In this example, SIESTA and PBE+D3 were used to calculate the density, minimum direct gap and mean nearest-neighbour distance for 11 crystals of space group P4/mmm, and the results are collected in the table below. Strictly speaking, the mean atomic mass is not a result of these calculations but a value that follows from the formula.

```
crystal    density (g/cm³)  mean atomic mass (u)  minimum direct gap (eV)  mean nearest-neighbour distance (Å)
CsAgF2                5.29                  69.7                    2.024                               2.7859
Mg5ZnSe6              4.49                  55.1                    1.095                               2.7050
CsRbF2                4.18                  64.1                    5.264                               2.9377
Mg5ZnO6               4.09                  23.6                    3.624                               2.1128
CsLiZnF4              4.06                  40.2                    5.040                               2.1844
K2SnPbBr6             3.66                  88.4                    0.876                               3.1492
CsKF2                 3.61                  52.5                    5.194                               2.8812
CsNaF2                3.60                  48.5                    4.195                               2.8003
Mg5ZnS6               2.99                  31.6                    1.908                               2.5766
Rb5PI2                2.75                  89.0                    0.859                               3.5305
K2SrH2Br2             2.44                  46.8                    2.975                               2.8571
```

Among these crystals, Rb5PI2 has the largest mean nearest-neighbour distance (3.5305 Å). The smallest value, 2.1128 Å, is found for Mg5ZnO6. One trend stands out: when the mean nearest-neighbour distance is larger, the mean atomic mass is in most cases higher too. Not every pair follows it. Compare CsKF2 and CsAgF2: the mean nearest-neighbour distance of CsKF2 is 2.8812 Å, that of CsAgF2 is 2.7859 Å, but for the mean atomic mass we find 52.5 u for CsKF2 and 69.7 u for CsAgF2, so the mean atomic mass of CsKF2 is lower. Another counterexample comes from K2SrH2Br2 and Mg5ZnSe6. If you look at the mean nearest-neighbour distance, K2SrH2Br2 has the larger value (2.8571 Å against 2.7050 Å). Now look at the mean atomic mass. Here K2SrH2Br2 has 46.8 u and Mg5ZnSe6 has 55.1 u, so the mean atomic mass of K2SrH2Br2 is lower than that of Mg5ZnSe6. A clear trend appears in Mg5ZnO6 2.1128 Å, Mg5ZnS6 2.5766 Å, Mg5ZnSe6 2.7050 Å. Going down the group for the one element that changes, the mean nearest-neighbour distance goes up at every step.

Remember that some of these crystals exist only on paper, and calculations of this kind do not show whether all of them can be made.